Calculated with PW91 in SIESTA: degree of spin polarisation near the Fermi level, maximum atomic spin moment and density of states near the Fermi level of 8 crystals that contain boron. All crystals were relaxed with PBEsol first.

| crystal | structure | degree of spin polarisation (%) | max. spin moment of an atom (μB) | DOS within 0.2 eV of the Fermi level (states/eV per atom) |
|---|---|---|---|---|
| VBO3 | R-3c | 100 | 1.903 | 0.390 |
| Fe3CoB4 | Pm | 72 | 1.256 | 0.670 |
| FeB | Pnma | 67 | 1.235 | 0.774 |
| MnAl2B6 | C2/m | 5 | 2.383 | 0.250 |
| TiBO3 | R-3c | 100 | 0.929 | 0.613 |
| MnCoNi2B2 | Fmm2 | 0 | 2.004 | 0.825 |
| Al2FeB6 | C2/m | 15 | 2.136 | 0.220 |
| ScFeBC | P4mm | 47 | 1.602 | 0.562 |

The maximum atomic spin moment ranges from 0.929 μB for TiBO3 to 2.383 μB for MnAl2B6. The table shows a tendency: a larger maximum atomic spin moment goes mostly with a lower degree of spin polarisation near the Fermi level. Against the trend, VBO3 has a larger maximum atomic spin moment than FeB, 1.903 μB against 1.235 μB, and a degree of spin polarisation near the Fermi level that is higher, 100 % against 67 %.